Table of band gap and maximum atomic spin moment for crystals of four elements

Calculations with PBEsol+U in Quantum ESPRESSO give the band gap and maximum atomic spin moment listed below for 8 crystals of four elements. Before these calculations, the structures were relaxed with PBE. The mean atomic mass is given by the formula of each crystal and does not come from the calculations.

```
crystal              band gap (eV)  max. spin moment of an atom (μB)  mean atomic mass (u)
Ba3CaMn4O12 (P-3m1)          0.527                              2.87                 43.19
Ba3SrMn4O12 (P-3m1)          0.528                              2.88                 45.57
LiTiFeO4 (Imm2)              1.999                              3.82                 24.95
LiHfFeO4 (I-4m2)             2.758                              3.90                 43.61
MgMnSO (Cm)                  0.518                              4.15                 31.83
MnZnCd2S4 (Cm)               0.993                              4.26                 59.17
Cs4MnCoS4 (I222)             1.747                              4.29                 77.38
MnZnCd2Te4 (Cm)              0.654                              4.47                106.94
```

The table shows a tendency for the maximum atomic spin moment to be larger in crystals whose mean atomic mass is higher. The tendency does not hold for every pair. For Ba3SrMn4O12, the mean atomic mass is higher than for MgMnSO (45.57 u and 31.83 u), but the maximum atomic spin moment is smaller (2.88 μB and 4.15 μB). Similarly, Ba3CaMn4O12 and LiTiFeO4 do not conform. The mean atomic mass of Ba3CaMn4O12, 43.19 u, is higher than the 24.95 u of LiTiFeO4. Even so, the maximum atomic spin moment of Ba3CaMn4O12 (2.87 μB) is smaller than that of LiTiFeO4 (3.82 μB). Of all crystals listed, MnZnCd2Te4 has the largest maximum atomic spin moment (4.47 μB), while Ba3CaMn4O12 has the smallest (2.87 μB). Although the mean atomic mass of Ba3CaMn4O12 (43.19 u) is close to that of LiHfFeO4 (43.61 u), their maximum atomic spin moment differs clearly: 2.87 μB against 3.90 μB. It should be borne in mind that such calculations do not establish whether every one of these crystals can be made. Some are known only on paper.